# Lattice parameter b, density, mean nearest-neighbour distance and lattice parameter c of crystals of space group Pnnm

This table gathers calculated lattice parameter b, density, mean nearest-neighbour distance and lattice parameter c for 8 crystals of space group Pnnm. The calculations were done in Quantum ESPRESSO 7.5 with LDA.

| crystal | b (Å) | density (g/cm³) | mean nearest-neighbour distance (Å) | c (Å) |
|---|---|---|---|---|
| RuTe2 | 6.3752 | 8.805 | 2.607 | 4.01 |
| CoTe2 | 6.1747 | 8.380 | 2.526 | 3.85 |
| FeTe2 | 6.1456 | 8.525 | 2.506 | 3.82 |
| CoSe2 | 5.6688 | 7.495 | 2.330 | 3.55 |
| OsP2 | 5.8619 | 9.715 | 2.265 | 2.90 |
| RuP2 | 5.8391 | 6.408 | 2.261 | 2.85 |
| FeS2 | 5.2952 | 5.227 | 2.175 | 3.32 |
| FeB4 | 5.2271 | 4.781 | 1.745 | 2.97 |

The largest lattice parameter c belongs to RuTe2 (4.01 Å). The smallest lattice parameter c belongs to RuP2 (2.85 Å). The mean nearest-neighbour distance and the lattice parameter c mostly rise together here. The tendency does not hold everywhere. Compare OsP2 and FeS2: the mean nearest-neighbour distance is 2.265 Å for OsP2 and 2.175 Å for FeS2, while the lattice parameter c is 2.90 Å for OsP2 and 3.32 Å for FeS2, so the lattice parameter c of OsP2 is smaller. Averaged over the 3 crystals that contain tellurium, the lattice parameter c is 3.89 Å. For the rest it is 3.12 Å.